# Overview of surface energy, mean nearest-neighbour distance and density of states near the Fermi level for films with (10-11) faces

This page gives calculated surface energy, mean nearest-neighbour distance and density of states near the Fermi level for 10 films with (10-11) faces. The calculations were done in the unnamed plane-wave code at the r2SCAN level.

```
crystal        crystal structure    film  surface energy (J/m²)  mean nearest-neighbour distance (Å)  DOS within 0.2 eV of the Fermi level (states/eV per atom)
AlB2(10-11)               P6/mmm  10.2 Å                    1.5                                1.894                                                       0.08
HfB2(10-11)               P6/mmm  14.9 Å                    3.1                                2.017                                                       0.17
TiB2(10-11)               P6/mmm   8.1 Å                    3.2                                1.917                                                       0.22
MgB2(10-11)               P6/mmm  10.6 Å                    1.9                                1.937                                                       0.23
Cu3Ge(10-11)            P6_3/mmc  12.2 Å                    1.3                                2.489                                                       0.30
Ag(10-11)               P6_3/mmc   6.6 Å                    1.0                                2.845                                                       0.31
InAuSn(10-11)               R-3m   8.0 Å                    0.6                                2.751                                                       0.33
Ta2N(10-11)                P-31m   6.7 Å                    3.0                                2.079                                                       0.61
Os(10-11)                    hcp  12.5 Å                    3.8                                2.618                                                       0.78
Ti(10-11)                 P6/mmm  20.5 Å                    2.2                                2.677                                                       1.06
```

There is a rough trend that the density of states near the Fermi level is higher where the mean nearest-neighbour distance is larger. Ag(10-11) and Os(10-11) go the other way. Although the mean nearest-neighbour distance of Ag(10-11) (2.845 Å) is larger than that of Os(10-11) (2.618 Å), the density of states near the Fermi level of Ag(10-11) (0.31 states/eV per atom) is lower than that of Os(10-11) (0.78 states/eV per atom). Looking at the 4 crystals that contain boron, their density of states near the Fermi level averages 0.18 states/eV per atom. The other crystals average 0.57 states/eV per atom. In terms of density of states near the Fermi level, AlB2(10-11) sits at the low end with 0.08 states/eV per atom and Ti(10-11) at the high end with 1.06 states/eV per atom.